# Results for crystals of space group I4/m that contain nitrogen: formation energy, lattice parameter a and maximum zone-centre phonon frequency without LO shift

Below are the formation energy, lattice parameter a and maximum zone-centre phonon frequency without LO shift of 10 crystals of space group I4/m that contain nitrogen. They were calculated with UPET, using PET-OMAD-S. Unlike the other columns, the mean atomic mass was obtained from the formula alone.

| crystal | formation energy (eV/atom) | a (Å) | max. phonon at Γ, no LO shift (cm⁻¹) | mean atomic mass (u) |
|---|---|---|---|---|
| Sb4N5 | 0.742 | 7.6137 | 447.58 | 62 |
| YIn4N5 | −0.261 | 7.3772 | 527.75 | 62 |
| YAl4N5 | −1.280 | 6.6276 | 746.74 | 27 |
| HfNb4N5 | −1.384 | 7.0334 | 626.24 | 62 |
| Sc4InN5 | −1.620 | 7.1200 | 550.34 | 36 |
| Hf5CN4 | −1.798 | 7.1505 | 629.67 | 96 |
| Sc4AlN5 | −1.882 | 6.9327 | 602.88 | 28 |
| Y4HfN5 | −1.923 | 7.5350 | 517.53 | 60 |
| ZrTi4N5 | −1.925 | 6.7717 | 627.62 | 35 |
| ZrHf4N5 | −1.948 | 7.1276 | 554.50 | 88 |

The calculated lattice parameter a was largest for Sb4N5 (7.6137 Å) and smallest for YAl4N5 (6.6276 Å). A larger lattice parameter a generally went together with a lower maximum zone-centre phonon frequency without LO shift. Hf5CN4 and Sc4AlN5 did not follow this tendency. Hf5CN4 had the larger lattice parameter a of the two (7.1505 Å against 6.9327 Å), but its maximum zone-centre phonon frequency without LO shift of 629.67 cm⁻¹ was higher than the 602.88 cm⁻¹ of Sc4AlN5.